A computational survey of maximum gap near the Fermi level and change in volume per atom in point defects in crystals that contain phosphorus

For 9 point defects in crystals that contain phosphorus, the table lists the maximum gap near the Fermi level and change in volume per atom as computed with PBEsol. I ran all calculations in VASP 6.6.1.

```
crystal,crystal structure,defect,max. gap near the Fermi level (eV),change in volume (%)
Mg2P2O7,C2/m,25% Ge,4.65,4.4
Al3GaAsP3,Cm,"Si-doped, −1% biaxial strain in the (001) plane, cell of 32 atoms",1.22,-0.5
AlGa2P3,P3m1,"Pb-doped, cell of 36 atoms",0.85,2.4
GaP,wurtzite,25% Zn,0.85,-1.1
CdSiP2,I-42d,"Pb-doped, cell of 40 atoms",0.60,1.5
AlInAsP,R3m,"S-doped, +3% biaxial strain in the (0001) plane, cell of 28 atoms",0.52,0.0
BP,Imm2,"Sn-doped, −1.2% biaxial strain in the (110) plane, cell of 32 atoms",0.48,1.3
Al2SbP,P3m1,11.1% Si,0.33,0.2
Al5GaP3N3,Cm,"S-doped, cell of 36 atoms",0.29,4.4
```

In these data, knowing the maximum gap near the Fermi level of a crystal says little about its change in volume per atom.